Calculated mean nearest-neighbour distance, shear modulus, longitudinal speed of sound and linear thermal expansion coefficient at 300 K of crystals that contain scandium

The table below gives mean nearest-neighbour distance, shear modulus, longitudinal speed of sound and linear thermal expansion coefficient at 300 K for 10 crystals that contain scandium. All values were obtained from PET-OMAD-S calculations carried out in UPET 0.3.1.

| crystal | structure | mean nearest-neighbour distance (Å) | shear modulus (GPa) | longitudinal speed of sound (km/s) | linear thermal expansion at 300 K (×10⁻⁶/K) |
|---|---|---|---|---|---|
| Sc2AlIn5 | I4/mmm | 3.10 | 30.1 | 4.072 | 18.9 |
| Sc7Ti | P-6m2 | 3.08 | 31.0 | 5.297 | 8.7 |
| Y3ScSb4 | Pm-3m | 3.03 | 34.4 | 4.229 | 10.9 |
| ScAg4 | I4/m | 2.88 | 41.6 | 4.219 | 14.3 |
| ScPdSb | half-Heusler | 2.72 | 44.1 | 4.687 | 10.0 |
| Sc4NiPd3Sb4 | P-43m | 2.66 | 48.9 | 4.850 | 10.3 |
| Sc6InSnB2 | Fm-3m | 2.50 | 59.5 | 5.968 | 9.0 |
| ScCu2Si2 | I4/mmm | 2.42 | 60.6 | 6.190 | 11.8 |
| ScHfB4 | Pmmm | 2.03 | 200.2 | 7.895 | 4.6 |
| ScAl3N4 | Cm | 1.91 | 77.7 | 9.151 | 3.3 |

The values of the longitudinal speed of sound span a range between Sc2AlIn5, at 4.072 km/s, and ScAl3N4, at 9.151 km/s. The longitudinal speed of sound and the mean nearest-neighbour distance broadly move in opposite directions: a higher longitudinal speed of sound usually goes with a smaller mean nearest-neighbour distance. Sc7Ti runs against this trend. Its longitudinal speed of sound is higher than that of ScAg4 (5.297 km/s against 4.219 km/s), yet its mean nearest-neighbour distance is larger (3.08 Å against 2.88 Å). The 3 crystals that contain antimony have a mean longitudinal speed of sound of 4.589 km/s, the others one of 6.113 km/s.